Calculated values of maximum atomic spin moment and gap between filled and empty levels are given below for 8 point defects in crystals that contain silicon. All calculations were performed with PBEsol in GPAW.

| crystal | crystal structure | defect | max. spin moment of an atom (μB) | gap between filled and empty levels (eV) |
|---|---|---|---|---|
| TiSiC2 | P3m1 | P-doped, cell of 48 atoms | 0.09 | 0.000 |
| ZnCdSiO4 | I2_12_12_1 | Cd vacancy, cell of 27 atoms | 0.14 | 0.000 |
| Si3N4 | P6_3/m | far pair of C dopants, cell of 28 atoms | 0.22 | 0.165 |
| Si5GeN8 | I-4 | Si vacancy (site 1 of 2), cell of 27 atoms | 0.25 | 0.000 |
| Si2CN4 | Aea2 | Si vacancy, cell of 27 atoms | 0.30 | 0.065 |
| MgSiN2 | P3m1 | Cu-doped, cell of 36 atoms | 0.35 | 0.000 |
| ZrSiO4 | I4_1/a | V-doped, cell of 24 atoms | 0.99 | 0.494 |
| SiGeO4 | C222_1 | Fe-doped, cell of 24 atoms | 3.02 | 0.890 |

Crystals with a larger gap between filled and empty levels mostly have a larger maximum atomic spin moment as well. One exception is given by Si3N4 (far pair of C dopants) and Cu-doped MgSiN2, with values of gap between filled and empty levels of 0.165 eV and 0.000 eV and values of maximum atomic spin moment of 0.22 μB and 0.35 μB. Here the crystal with the larger gap between filled and empty levels, Si3N4 (far pair of C dopants), has the smaller maximum atomic spin moment.